Calculated surface energy, ionisation energy and electron affinity of films with (010) faces

We begin with a table of 10 films with (010) faces and their surface energy, ionisation energy and electron affinity. The values come from calculations with PBEsol, carried out in GPAW 26.7.0.

```
crystal,crystal structure,film,surface energy (J/m²),ionisation energy (eV),electron affinity (eV)
HfO2(010),P2_12_12,10.3 Å,3.01,4.24,1.73
Pb6Te3Se2S(010),C2/m,19.9 Å,0.40,4.64,4.30
Ge2TeS(010),Cm,17.9 Å,0.35,4.68,4.12
Pb2TeS(010),C2/m,4.4 Å,0.30,4.72,3.21
Ca2Ge2Te3Se3(010),Cm,7.2 Å,0.26,4.89,4.37
Sc2Sb2Te5Se(010),Cm,6.0 Å,0.57,4.96,4.59
In2IBr(010),Amm2,9.3 Å,0.15,5.00,3.67
AlIn2N3(010),Imm2,10.2 Å,1.66,5.17,4.49
Mg2ZnHg2Te5(010),Cm,9.0 Å,0.27,5.36,3.90
TaNbO5(010),Cm,7.7 Å,0.69,6.50,4.10
```

The ionisation energy ranges from 4.24 eV for HfO2(010) to 6.50 eV for TaNbO5(010). In this table the electron affinity and the ionisation energy show no clear relation to each other. The electron affinity is almost the same for Ge2TeS(010) and TaNbO5(010), at 4.12 eV and 4.10 eV. Their ionisation energies, 4.68 eV and 6.50 eV, differ clearly.